**Crystals that contain platinum, Drude plasma energy, volume per atom and product of resistivity and mean free path**

Below are the Drude plasma energy, volume per atom and product of resistivity and mean free path for 6 crystals that contain platinum. I computed every value with PBE in VASP 6.6.1.

```
crystal    structure  Drude plasma energy (eV)  volume per atom (Å³)  resistivity × mean free path (×10⁻¹⁶ Ω m²)
ZrNiPtSi2      I-4m2                     4.747                15.072                                       10.54
PdPtTe4         C2/m                     4.513                25.503                                       17.22
PtRhRu2         P4mm                     7.898                14.221                                        4.59
AlCu3Pt          R3m                     6.542                13.505                                        8.89
Co2PtRh         Cmmm                     6.496                13.131                                        5.47
Cu2Pt         I4/mmm                     6.902                13.221                                        8.37
```

I see a tendency for the volume per atom to be larger where the product of resistivity and mean free path is larger. Cu2Pt and PtRhRu2 do not fit the trend: product of resistivity and mean free path 8.37 ×10⁻¹⁶ Ω m² against 4.59 ×10⁻¹⁶ Ω m², yet volume per atom 13.221 Å³ against 14.221 Å³, so the volume per atom of Cu2Pt is smaller. PdPtTe4 has the largest volume per atom in the table (25.503 Å³), and Co2PtRh has the smallest volume per atom (13.131 Å³).